For 7 crystals of four elements, the elastic constant C11 and formation energy were calculated with PBEsol, using VASP 6.6.1, and the results are collected in the table. No calculation enters the mean atomic mass, which follows from the composition given by each formula.

| crystal | C11 (GPa) | mean atomic mass (u) | formation energy (eV/atom) |
|---|---|---|---|
| NaScCdHg (P4mm) | 52.3 | 95.24 | -0.244 |
| Sr3HfTi2O9 (P-3m1) | 322.2 | 45.41 | -3.342 |
| YMgNO (P4/mmm) | 292.4 | 35.80 | -2.203 |
| LiGaPb2O6 (P-31m) | 254.1 | 58.71 | -1.196 |
| K2InAgCl6 (Fm-3m) | 55.7 | 51.36 | -1.356 |
| AlGa4InP6 (R3) | 148.4 | 50.54 | -0.382 |
| ZnAg2SiS4 (I-4) | 96.2 | 54.68 | -0.512 |

The elastic constant C11 and the formation energy move mostly in opposite directions: a higher elastic constant C11 usually goes with a lower formation energy. The elastic constant C11 of AlGa4InP6 is higher than that of K2InAgCl6, 148.4 GPa compared with 55.7 GPa, and still its formation energy is higher: -0.382 eV/atom for AlGa4InP6, -1.356 eV/atom for K2InAgCl6. If only the 3 crystals that contain oxygen are taken, the mean elastic constant C11 is 289.6 GPa. For the crystals that remain it is 88.2 GPa.